Films with (110) faces, surface energy, density of states near the Fermi level and work function

Below are surface energy, density of states near the Fermi level and work function for 13 films with (110) faces. The values were computed with PBE, using GPAW.

\begin{tabular}{lrrrrr}
\hline
crystal & crystal structure & film & surface energy (J/m²) & DOS within 0.2 eV of the Fermi level (states/eV per atom) & work function (eV) \\
\hline
Ta2NbC3(110) & I4/mmm & 6.7 Å & 1.54 & 0.36 & 3.5 \\
ZrHfZn2(110) & P4mm & 6.5 Å & 1.52 & 1.15 & 3.8 \\
Ti2Pd(110) & I4/mmm & 6.6 Å & 1.96 & 1.77 & 4.0 \\
TiCo(110) & CsCl type & 12.7 Å & 1.85 & 0.80 & 4.1 \\
Ga4Ni3(110) & C2/m & 10.9 Å & 1.16 & 0.52 & 4.3 \\
AlNi2Sb(110) & Pmm2 & 7.2 Å & 0.62 & 0.49 & 4.4 \\
Co(110) & fcc & 16.2 Å & 2.49 & 1.18 & 4.4 \\
IrMo(110) & Pmma & 7.1 Å & 3.13 & 1.10 & 4.5 \\
Nb3W(110) & Fm-3m & 9.2 Å & 2.35 & 1.08 & 4.5 \\
AlPt(110) & P4/mmm & 11.4 Å & 0.85 & 0.30 & 4.7 \\
FeRh(110) & CsCl type & 12.8 Å & 1.87 & 0.90 & 4.8 \\
AlGaCo2(110) & P4/mmm & 6.1 Å & 1.81 & 0.96 & 4.8 \\
BeCo(110) & CsCl type & 7.3 Å & 2.71 & 1.04 & 5.0 \\
\hline
\end{tabular}

The density of states near the Fermi level of Ti2Pd(110), 1.77 states/eV per atom, is the highest in the table. That of AlPt(110), 0.30 states/eV per atom, is the lowest. Crystals with a higher surface energy mostly have a higher density of states near the Fermi level as well. Against the tendency: surface energy 1.87 J/m² for FeRh(110) and 1.52 J/m² for ZrHfZn2(110), density of states near the Fermi level 0.90 states/eV per atom and 1.15 states/eV per atom. The density of states near the Fermi level of FeRh(110) is thus lower despite its higher surface energy. Although Ta2NbC3(110) and ZrHfZn2(110) are nearly equal in surface energy, at 1.54 J/m² and 1.52 J/m², their density of states near the Fermi level differs clearly, at 0.36 states/eV per atom and 1.15 states/eV per atom.